Summary of minimum direct gap, electron affinity and ionisation energy in sheets that contain sulfur

This table covers 11 sheets that contain sulfur. Their minimum direct gap, electron affinity and ionisation energy were calculated in PySCF at the LDA level. Geometries were relaxed with PBE+D3(BJ) before the runs reported here.

```
crystal                             form  minimum direct gap (eV)  electron affinity (eV)  ionisation energy (eV)
P2S3                        single layer                    2.107                     3.6                   5.674
PtS2                        single layer                    1.852                     4.5                   6.258
WSeS                            4 layers                    1.797                     3.6                   4.425
HfS2                            5 layers                    1.679                     5.7                   6.509
SnS2      turned 180°, S over a deeper S                    1.574                     5.6                   6.879
ZrS2         parallel, S over a deeper S                    1.499                     5.8                   6.715
GeS2                            2 layers                    1.341                     4.4                   5.489
InS         turned 180°, S over a hollow                    1.165                     5.1                   6.220
HfS3                        single layer                    1.068                     5.3                   6.234
As4Se3S3                    single layer                    0.909                     4.5                   5.248
PdPtS4                          2 layers                    0.637                     5.2                   5.377
```

Crystals with a higher ionisation energy tend to have a larger electron affinity as well. Compare P2S3 and As4Se3S3: P2S3 has the higher ionisation energy, 5.674 eV against 5.248 eV, yet its electron affinity of 3.6 eV is smaller than the 4.5 eV found for As4Se3S3. Another exception is PtS2. Compared with PdPtS4, it has a higher ionisation energy, 6.258 eV against 5.377 eV, yet an electron affinity that is smaller, 4.5 eV against 5.2 eV. The highest ionisation energy in the table belongs to SnS2 (6.879 eV), the lowest to WSeS (4.425 eV).